Using VASP and rev-vdW-DF2, we determined the energy above the bulk, layer spacing, mean nearest-neighbour distance and band gap of 16 sheets that contain bromine. The table summarizes these results.

| crystal | form | energy above the bulk (J/m²) | layer spacing (Å) | mean nearest-neighbour distance (Å) | band gap (eV) |
|---|---|---|---|---|---|
| WAsBr | 2 layers | 0.696 | 6.86 | 2.589 | 0.0 |
| MnZnBr4 | 2 layers | 0.226 | 6.24 | 2.648 | 1.3 |
| TiNiBr2O2 | 2 layers | 0.264 | 8.22 | 2.144 | 0.0 |
| CdBr2 | 2 layers | 0.204 | 6.35 | 2.803 | 2.9 |
| NbS2Br2 | 2 layers | 0.244 | 6.53 | 2.400 | 1.5 |
| BiBr3 | 2 layers | 0.179 | 6.46 | 2.892 | 2.8 |
| CdPbBr4 | 2 layers | 0.191 | 6.32 | 2.859 | 2.7 |
| CoSBr | 4 layers | 0.314 | 7.99 | 2.287 | 0.0 |
| Ni3BrCl5 | 2 layers | 0.240 | 5.82 | 2.399 | 0.6 |
| Ag2IBr | 2 layers | 0.234 | 7.08 | 2.784 | 1.2 |
| GeIBr | 2 layers | 0.234 | 6.59 | 2.899 | 1.9 |
| CrSBr | 2 layers | 0.244 | 8.05 | 2.422 | 0.3 |
| AuBr | 4 layers | 0.255 | 6.35 | 2.501 | 1.4 |
| AlCuPBr | 4 layers | 0.410 | 6.80 | 2.368 | 0.0 |
| In2BrCl | 2 layers | 0.314 | 6.14 | 2.941 | 1.5 |
| PdBr2 | 2 layers | 0.356 | 5.66 | 2.640 | 0.0 |

The mean nearest-neighbour distance ranged from 2.144 Å for TiNiBr2O2 to 2.941 Å for In2BrCl. In general, a larger mean nearest-neighbour distance went together with a larger band gap, although not in every case. The comparison of WAsBr with Ni3BrCl5 ran counter to this: a mean nearest-neighbour distance of 2.589 Å against 2.399 Å came with a band gap of 0.0 eV against 0.6 eV, so the band gap of WAsBr was smaller. A further exception was found for In2BrCl and CdBr2: In2BrCl had the larger mean nearest-neighbour distance (2.941 Å against 2.803 Å), yet its band gap of 1.5 eV was smaller than the 2.9 eV of CdBr2. Despite a similar mean nearest-neighbour distance, 2.803 Å for CdBr2 and 2.784 Å for Ag2IBr, their band gap differed markedly, at 2.9 eV and 1.2 eV.